Summary of computed density, density of states near the Fermi level, formation energy and lattice parameter a for crystals of space group P6/mmm that contain nickel

Listed below are the density, density of states near the Fermi level, formation energy and lattice parameter a of 6 crystals of space group P6/mmm that contain nickel, each computed at the LDA level with VASP.

| crystal | density (g/cm³) | DOS within 0.2 eV of the Fermi level (states/eV per atom) | formation energy (eV/atom) | a (Å) |
|---|---|---|---|---|
| ThNi2H2 | 10.815 | 0.5 | -0.52 | 4.25 |
| AlNi | 5.330 | 0.4 | -0.57 | 4.85 |
| NiGe | 8.120 | 0.6 | -0.30 | 4.90 |
| NiAu | 14.165 | 1.0 | 0.23 | 4.95 |
| In2Ni3Au | 10.527 | 0.8 | -0.06 | 5.06 |
| InNi | 8.863 | 0.5 | -0.25 | 5.14 |

The lattice parameter a ranged from 4.25 Å for ThNi2H2 to 5.14 Å for InNi. The lattice parameter a tended to be larger where the formation energy was higher, with some exceptions. The trend was broken by NiAu and InNi: although the formation energy was higher for NiAu (0.23 eV/atom) than for InNi (-0.25 eV/atom), the lattice parameter a of NiAu was smaller, at 4.95 Å against 5.14 Å.